### Table: outward shift of the neighbours and maximum shift of a host atom for point defects in crystals that contain indium

For 19 point defects in crystals that contain indium, the outward shift of the neighbours and maximum shift of a host atom were computed with GFN1-xTB in tblite. The table shows them.

```
crystal,crystal structure,defect,mean outward shift of neighbours (Å),max. shift of a host atom (Å)
Ga4InAs2P3,R3m,"In-on-Ga antisite (site 2 of 4), cell of 30 atoms",0.155,0.176
AlGaIn2P4,R3m,"Ga-on-Al antisite, cell of 32 atoms",0.054,0.079
Al4InAs2P3,R3m,"As-on-P antisite (next to 4 Al), cell of 40 atoms",0.053,0.057
In5As3P2,R3m,"As-on-P antisite (site 1 of 2), cell of 30 atoms",0.045,0.046
Ga3InAsP3,P3m1,"Ga-on-As antisite, cell of 32 atoms",0.032,0.113
AlInP2,R3m,"P-on-Al antisite, cell of 28 atoms",-0.030,0.230
Al3Ga2In2P7,I-4m2,"Al-on-Ga antisite, cell of 28 atoms",-0.055,0.059
AlGaInP3,P3m1,"Al-on-Ga antisite (site 1 of 2), cell of 36 atoms",-0.059,0.068
Ga5InAs5P,Cm,"Ga vacancy (site 3 of 5), cell of 35 atoms",-0.060,0.111
Al2In3As4P,R3m,"P-on-As antisite (next to 4 In), cell of 30 atoms",-0.068,0.527
AlGa4In3P8,Pm,"Ga-on-In antisite (site 2 of 3), cell of 32 atoms",-0.140,0.157
In4SbP3,Amm2,"P-on-Sb antisite, cell of 32 atoms",-0.189,0.225
In3AsP2,P3m1,"As-on-In antisite (next to 3 As and 1 P), cell of 24 atoms",-0.214,0.305
In6As5P,Cm,"In vacancy (site 6 of 6), cell of 23 atoms",-0.221,0.309
In4As3P,Amm2,"As-on-In antisite (next to 2 As and 2 P), cell of 32 atoms",-0.234,0.523
Al2InAuP4,Pmm2,"P-on-Au antisite, cell of 32 atoms",-0.254,0.280
In6AsP5,C222,"P vacancy (site 2 of 3), cell of 23 atoms",-0.383,0.587
In4AsP3,Amm2,"As vacancy, cell of 31 atoms",-0.468,0.625
In2AsP,Pmm2,"As vacancy, +1% biaxial strain in the (100) plane, cell of 31 atoms",-0.480,0.579
```

The In-on-Ga antisite in Ga4InAs2P3 has the largest outward shift of the neighbours in the table (0.155 Å). The smallest outward shift of the neighbours belongs to the As vacancy in In2AsP (-0.480 Å). In most cases, the crystal with the larger outward shift of the neighbours has the smaller maximum shift of a host atom. The In-on-Ga antisite in Ga4InAs2P3 and the Al-on-Ga antisite in Al3Ga2In2P7 go against this. The outward shift of the neighbours of the In-on-Ga antisite in Ga4InAs2P3 is larger (0.155 Å against -0.055 Å), but its maximum shift of a host atom is larger (0.176 Å against 0.059 Å). Averaged over the 7 crystals that contain gallium, the outward shift of the neighbours is -0.010 Å, against -0.204 Å for the rest.